### Calculated volume per atom, density and formation energy for crystals of space group P3m1 that contain selenium

What follows is a table of 12 crystals of space group P3m1 that contain selenium. The volume per atom, density and formation energy in it were calculated at the PBEsol level with GPAW. Keep in mind that the mean atomic mass comes from the formula, not from the calculations.

```
crystal     mean atomic mass (u)  volume per atom (Å³)  density (g/cm³)  formation energy (eV/atom)
Hg6Te5Se                   160.0                 33.55             7.91                      −0.175
CdSnPbSe3                  112.5                 25.54             7.32                      −0.473
CoNiSeS                     57.2                 13.42             7.07                      −0.306
Sn2PbSe2S                  105.8                 25.99             6.76                      −0.475
Cd2Pb2SeS3                 101.8                 29.44             5.74                      −0.459
ZnCd2Se3                    87.9                 26.06             5.60                      −0.578
ZnSnSe2                     85.5                 28.46             4.99                      −0.388
MnZnSe2                     69.6                 23.49             4.92                      −0.403
Zn2Cd2SeS3                  66.3                 22.65             4.86                      −0.674
Zn6TeSeS4                   60.6                 21.06             4.78                      −0.688
Mg3SeS2                     36.0                 23.70             2.52                      −1.347
Mg8SeS7                     31.1                 22.97             2.25                      −1.395
```

The largest volume per atom in the table belongs to Hg6Te5Se (33.55 Å³). The smallest belongs to CoNiSeS (13.42 Å³). There is a general tendency for the volume per atom to be larger when the mean atomic mass is higher, but it is a tendency, not a strict rule.

CdSnPbSe3 and ZnSnSe2 go against the trend. The mean atomic mass is higher for CdSnPbSe3 (112.5 u versus 85.5 u), but the volume per atom of CdSnPbSe3 (25.54 Å³) is smaller than that of ZnSnSe2 (28.46 Å³). Likewise, Zn2Cd2SeS3 does not follow the pattern when compared with Mg3SeS2. Its mean atomic mass is higher, at 66.3 u against 36.0 u, while its volume per atom, at 22.65 Å³, is smaller than that of Mg3SeS2, which is 23.70 Å³.